Computed distance to the site's neighbours, substitution energy and change in volume per atom of copper-doped crystals

In the following table you will find 7 copper-doped crystals together with their distance to the site's neighbours, substitution energy and change in volume per atom. All of these numbers were calculated with SevenNet-l3i5 in SevenNet.

\begin{tabular}{lrrrrr}
\hline
crystal & crystal structure & defect & mean distance to neighbours (Å) & substitution energy (eV) & change in volume (\%) \\
\hline
PdSe2 & Pa-3 & Cu-doped, cell of 24 atoms & 2.63 & 0.405 & -0.66 \\
MgZnCdO3 & Imm2 & Cu-doped, cell of 30 atoms & 2.03 & 1.501 & -2.36 \\
YAlNi & P-62m & Cu-doped, cell of 27 atoms & 2.85 & 0.433 & 0.56 \\
FeCo3B4 & Pm & Cu-doped, cell of 32 atoms & 2.19 & 1.508 & 0.84 \\
AuSn & NiAs type & Cu-doped, cell of 32 atoms & 2.81 & 0.368 & -1.20 \\
MgZnO2 & Pm & Cu-doped, cell of 24 atoms & 2.03 & 4.861 & 0.04 \\
CoNi4Ru3 & P2/m & Cu-doped, cell of 32 atoms & 2.59 & 0.524 & 0.25 \\
\hline
\end{tabular}

Crystals with a higher substitution energy mostly have a smaller distance to the site's neighbours. Cu-doped YAlNi and Cu-doped PdSe2 go against this: with 0.433 eV against 0.405 eV, Cu-doped YAlNi has the higher substitution energy, while its distance to the site's neighbours (2.85 Å) is larger than that of Cu-doped PdSe2 (2.63 Å).

All defects here are neutral. Their energies refer to atoms exchanged with the pure elements.